**Crystals of four elements compared by net spin moment per atom and band gap**

The net spin moment per atom and band gap shown here were calculated for 8 crystals of four elements with the unnamed plane-wave code at the HSEsol level. The crystal structures had been relaxed with PBE before these calculations. The mean atomic masses were not computed but derived from the formulas.

| crystal | net moment per atom (μB) | mean atomic mass (u) | band gap (eV) |
|---|---|---|---|
| Li4MnCo3O8 (R-3m) | 0.125 | 24.22 | 0.0 |
| NiCuRh2F12 (P-1) | 0.312 | 34.75 | 1.6 |
| MgMnRh4O8 (F-43m) | 0.357 | 44.21 | 2.7 |
| La2MnSiO6 (P-1) | 0.500 | 45.68 | 3.6 |
| BaCaRu2O6 (Imm2) | 0.400 | 47.55 | 0.0 |
| Sc2Ni2I3N3 (P-6m2) | 0.155 | 63.00 | 0.0 |
| TiNbPb2O6 (P4/mmm) | 0.065 | 65.12 | 0.0 |
| La4MnS6O (P6_3mc) | 0.417 | 68.24 | 3.2 |

The mean band gap is 2.4 eV among the 4 crystals that contain manganese and 0.4 eV among the others. Net spin moment per atom and band gap mostly change together, with larger net spin moments per atom going along with larger band gaps. Compare BaCaRu2O6 and NiCuRh2F12. With 0.400 μB, the net spin moment per atom of BaCaRu2O6 is larger than the 0.312 μB of NiCuRh2F12, yet its band gap, 0.0 eV, is smaller than 1.6 eV.